## The mean nearest-neighbour distance and formation energy of crystals of space group Pm

In this section we look at 9 crystals of space group Pm, whose mean nearest-neighbour distance and formation energy were calculated with PBEsol in VASP 6.6.1 and are given in the table below.

| crystal | mean nearest-neighbour distance (Å) | formation energy (eV/atom) |
|---|---|---|
| BiSbAsPO8 | 1.709 | -1.67 |
| Y2GaInN4 | 2.079 | -0.88 |
| ZnCd3Se2S2 | 2.470 | -0.60 |
| Al5Co3 | 2.421 | -0.32 |
| Ni3PdSn4 | 2.551 | -0.33 |
| Al3GaInSb5 | 2.673 | -0.09 |
| Al2CoCu7 | 2.482 | 0.00 |
| LiNbAlSbO6 | 1.890 | -2.38 |
| Ni3Cu3Sn2 | 2.540 | -0.13 |

The formation energy is highest for Al2CoCu7, where it reaches 0.00 eV/atom, and lowest for LiNbAlSbO6, where it comes to -2.38 eV/atom. The table suggests that the mean nearest-neighbour distance generally follows the formation energy: crystals whose formation energy is higher mostly have a mean nearest-neighbour distance that is larger too. Looking closely, Al2CoCu7 and Ni3PdSn4 do not fit the pattern. The formation energy is 0.00 eV/atom for Al2CoCu7 and -0.33 eV/atom for Ni3PdSn4, while the mean nearest-neighbour distance is 2.482 Å for Al2CoCu7 and 2.551 Å for Ni3PdSn4, so the mean nearest-neighbour distance of Al2CoCu7 is smaller. Averaging over the 3 crystals that contain antimony, we obtain a formation energy of -1.38 eV/atom, whereas the rest of the table gives -0.38 eV/atom.